The table lists maximum gap near the Fermi level and maximum shift of a host atom for 7 point defects in crystals that contain sodium. All values were calculated with LDA in VASP.

```
crystal,crystal structure,defect,max. gap near the Fermi level (eV),max. shift of a host atom (Å)
NaSnP,P6_3mc,"Sn interstitial, cell of 25 atoms",0.224,1.438
Na3ClO,Pm-3m,"O vacancy, cell of 34 atoms",1.194,0.057
Na2FeCoF6,C2/m,"F vacancy (next to 2 Co), cell of 29 atoms",0.304,0.314
NaTaO3,P4/mbm,"Na vacancy, cell of 29 atoms",2.334,0.126
NaIO4,I4_1/a,"Na vacancy, cell of 23 atoms",1.557,0.063
Na2MgC2O6,R-3,"Mg vacancy, cell of 43 atoms",4.589,0.237
NaLi3S2,Fd-3m,"F interstitial, cell of 25 atoms",3.017,0.387
```

Of all crystals in the table, the Sn interstitial in NaSnP has the largest maximum shift of a host atom, with 1.438 Å. The O vacancy in Na3ClO has the smallest, with 0.057 Å. The maximum gap near the Fermi level does not follow the maximum shift of a host atom in any clear way here.